Formation energy and mean nearest-neighbour distance for a set of crystals of space group I4/mmm

The formation energy and mean nearest-neighbour distance in the following table are calculated values. They were obtained with PET-OMat-S in UPET 0.3.1 for 10 crystals of space group I4/mmm.

| crystal | formation energy (eV/atom) | mean nearest-neighbour distance (Å) |
|---|---|---|
| Ag8Au | -0.0259 | 2.932 |
| GdRu2Pb2 | 0.2090 | 2.825 |
| Al2Pd3 | -0.8259 | 2.577 |
| Co2PtMo | 0.0280 | 2.572 |
| KFe2As2 | -0.2924 | 2.561 |
| CeGa2Ni2 | -0.4949 | 2.546 |
| Zr4CN2 | -1.3521 | 2.273 |
| TaNb2C3 | -0.5656 | 2.235 |
| Sc3Ga2N5 | -1.1383 | 2.185 |
| Nb2VN3 | -0.9335 | 2.114 |

Of all crystals in the table, Ag8Au has the largest mean nearest-neighbour distance (2.932 Å), and Nb2VN3 has the smallest mean nearest-neighbour distance (2.114 Å). If you compare the mean nearest-neighbour distance and the formation energy column, you will see that a larger mean nearest-neighbour distance mostly goes with a higher formation energy. One exception is Al2Pd3, whose mean nearest-neighbour distance of 2.577 Å is larger than the 2.561 Å of KFe2As2, whilst its formation energy, -0.8259 eV/atom, is lower than -0.2924 eV/atom.